The net spin moment per atom and band gap on the k-point mesh of crystals of space group P6_3mc from calculation

We start with 6 crystals of space group P6_3mc. Their net spin moment per atom and band gap on the k-point mesh were calculated with PBE+U in VASP, and the table shows the results. A gap below 0.1 eV counts as zero.

```
crystal     net moment per atom (μB)  gap on the k-point mesh (eV)
Eu8Al3Co                        4.88                          0.00
Na2Mn3RuO8                      1.07                          0.00
ScMn3ZnO8                       0.77                          0.00
BaLaFe4O7                       0.54                          1.79
Cr3AgF10                        0.64                          2.69
Gd4Se3NCl3                      0.00                          2.72
```

If you sort the table by net spin moment per atom, you will find that a larger net spin moment per atom generally means a smaller band gap on the k-point mesh. Not every pair follows this pattern. Compare Cr3AgF10 and BaLaFe4O7: Cr3AgF10 has the larger net spin moment per atom, 0.64 μB to 0.54 μB, and still its band gap on the k-point mesh, 2.69 eV, is larger than the 1.79 eV of BaLaFe4O7. It helps to split the table in two. Of the crystals, 3 contain oxygen, and their mean band gap on the k-point mesh is 0.60 eV, whereas the other crystals have a mean of 1.80 eV.